What follows is a table of volume per atom and density for 14 crystals of three elements, computed with SIESTA at the vdW-DF-C09 level. The mean atomic mass in the table is not a result of the calculations but follows directly from the chemical formula.

| crystal | structure | volume per atom (Å³) | mean atomic mass (u) | density (g/cm³) |
|---|---|---|---|---|
| Si2CO6 | C2 | 9.93 | 18 | 3.05 |
| CsSnBr3 | cubic perovskite | 37.54 | 98 | 4.35 |
| ZrHfS4 | P-4m2 | 20.07 | 66 | 5.49 |
| Al2PN | Amm2 | 14.46 | 25 | 2.84 |
| HgCdTe2 | Cm | 34.00 | 142 | 6.94 |
| MoTeSe | Pm | 22.96 | 101 | 7.29 |
| In2Cu3Ge | Amm2 | 16.50 | 82 | 8.27 |
| Hf2GeO6 | C222 | 21.57 | 58 | 4.50 |
| GaCuSe2 | I-42d | 22.34 | 73 | 5.41 |
| CdSn4S5 | I4/mmm | 23.68 | 75 | 5.24 |
| Si2GeSn | P-4m2 | 24.70 | 62 | 4.16 |
| Pd2BC2 | I4/mmm | 10.30 | 50 | 7.98 |
| AgIO4 | I-42m | 15.33 | 50 | 5.39 |
| GeSnS2 | Cc | 22.16 | 64 | 4.79 |

Among the crystals listed, the largest volume per atom belongs to CsSnBr3 (37.54 Å³) and the smallest volume per atom to Si2CO6 (9.93 Å³). A higher mean atomic mass mostly goes together with a larger volume per atom in this set, with some exceptions. One departure from this trend is In2Cu3Ge: its mean atomic mass of 82 u is higher than that of Si2GeSn (62 u), yet its volume per atom, 16.50 Å³, is smaller than the 24.70 Å³ of Si2GeSn. The mean volume per atom is 27.02 Å³ among the 4 crystals that contain tin and 18.75 Å³ among the rest.